Longitudinal speed of sound and shear modulus of crystals that contain copper

Each of the 8 crystals that contain copper in this table has its longitudinal speed of sound and shear modulus given, calculated with PET-OMat-S in UPET 0.3.1.

| crystal | structure | longitudinal speed of sound (km/s) | shear modulus (GPa) |
|---|---|---|---|
| In8CoCuPd2 | P422 | 3.28 | 17 |
| NiCu2Ag3Sn2 | Amm2 | 3.62 | 24 |
| Ni2CuAg3Sn2 | Amm2 | 3.80 | 27 |
| In2NiCu | C2/m | 4.11 | 36 |
| Mg2Cu2SnSb | Pmn2_1 | 4.44 | 33 |
| Al12Cu3Pt | Im-3m | 5.22 | 20 |
| AlNiCu2 | P2/m | 5.47 | 53 |
| Al2Co3Cu3 | Amm2 | 5.50 | 55 |

Crystals with a higher shear modulus mostly have a higher longitudinal speed of sound too. Al12Cu3Pt and Ni2CuAg3Sn2 are one counterexample. The shear modulus of Ni2CuAg3Sn2 (27 GPa) is higher than that of Al12Cu3Pt (20 GPa), but the longitudinal speed of sound of Ni2CuAg3Sn2 (3.80 km/s) is lower than that of Al12Cu3Pt (5.22 km/s). The 3 crystals that contain aluminium have a mean shear modulus of 43 GPa. The others average 27 GPa.